A table of change in volume per atom and substitution energy for tantalum-doped crystals that contain silicon

Using GPAW 26.7.0 with PBE, I calculated the change in volume per atom and substitution energy of 9 tantalum-doped crystals that contain silicon, and these are the values.

```
crystal    crystal structure                      defect  change in volume (%)  substitution energy (eV)
Si2Ge3Sn                P3m1  Ta-doped, cell of 24 atoms                  -1.6                     2.193
SiSnC2                  P3m1  Ta-doped, cell of 36 atoms                  -0.7                    -0.371
TiSiO4                  Cmmm  Ta-doped, cell of 24 atoms                   1.8                     0.762
WSi2                  I4/mmm  Ta-doped, cell of 27 atoms                   0.8                    -0.208
NbSiC2                P6_3mc  Ta-doped, cell of 32 atoms                   0.0                    -0.077
Zr2SiGeO8                I-4  Ta-doped, cell of 48 atoms                  -0.5                     3.586
HfTiSi4                 F222  Ta-doped, cell of 36 atoms                  -1.0                    -0.079
ZrCuSiAs              P4/nmm  Ta-doped, cell of 32 atoms                  -0.8                     1.566
Cr2MoSi6                C222  Ta-doped, cell of 36 atoms                   0.9                     0.406
```

The highest substitution energy I found is that of Ta-doped Zr2SiGeO8 (3.586 eV). The lowest substitution energy is that of Ta-doped SiSnC2 (-0.371 eV). The substitution energy and the change in volume per atom do not appear to be related in any clear way here.